Change in volume per atom, distance to the site's neighbours and density of states near the Fermi level for a set of point defects in crystals that contain nitrogen

The table lists change in volume per atom, distance to the site's neighbours and density of states near the Fermi level for 14 point defects in crystals that contain nitrogen, calculated with PBEsol in VASP 6.6.1.

```
crystal    crystal structure                                                                defect  change in volume (%)  mean distance to neighbours (Å)  DOS within 0.4 eV of the Fermi level (states/eV per atom)
Zr2Hf3N5                R-3m                                                                20% Cl                 11.56                             2.83                                                       0.40
HfTiCN                    Pm                                                                25% Cl                  5.40                             2.39                                                       0.37
TaNb4N5                 Amm2                                                                 10% F                  2.17                             2.34                                                       0.19
Ti4CN                   Cmmm                                            Sn-doped, cell of 24 atoms                  1.74                             2.32                                                       0.59
Hf2CN                   R-3m                      25% Zr, −0.5% biaxial strain in the (0001) plane                  0.65                             2.32                                                       0.24
Ti2CN                   R-3m                                                               14.3% P                  4.07                             2.30                                                       0.32
Hf4Nb2CN5              P-3m1                                                                  5% O                  0.02                             2.25                                                       0.25
TiMo3C2N2              P-3m1                                                                 25% O                 -0.07                             2.23                                                       0.40
Zr2Ti3N5              I4/mmm                                                                 20% C                  1.70                             2.23                                                       0.38
ZrN                rock salt                                             V-doped, cell of 32 atoms                 -1.41                             2.22                                                       0.34
HfTi2CN2               P-3m1                                             W-doped, cell of 24 atoms                 -1.57                             2.20                                                       0.32
Zr3HfN4                P-3m1                                                              16.7% Ti                 -2.52                             2.19                                                       0.27
MoN                   P6_3mc                                             C-doped, cell of 32 atoms                  0.20                             2.15                                                       0.43
InBSbN                  P3m1  Si-doped, −1.2% biaxial strain in the (0001) plane, cell of 36 atoms                 -0.68                             2.07                                                       0.14
```

Zr2Hf3N5 with 20% Cl has the largest change in volume per atom, at 11.56 %. Zr3HfN4 with 16.7% Ti has the smallest, at -2.52 %. Change in volume per atom and distance to the site's neighbours tend to move together here. Crystals with a larger change in volume per atom mostly show a larger distance to the site's neighbours. The tendency does not hold for C-doped MoN compared with V-doped ZrN. With change in volume per atom values of 0.20 % and -1.41 %, their distances to the site's neighbours are 2.15 Å and 2.22 Å, so the distance to the site's neighbours of C-doped MoN is smaller. A second exception is Si-doped InBSbN against W-doped HfTi2CN2: the change in volume per atom of Si-doped InBSbN is larger (-0.68 % against -1.57 %), yet its distance to the site's neighbours is smaller (2.07 Å against 2.20 Å).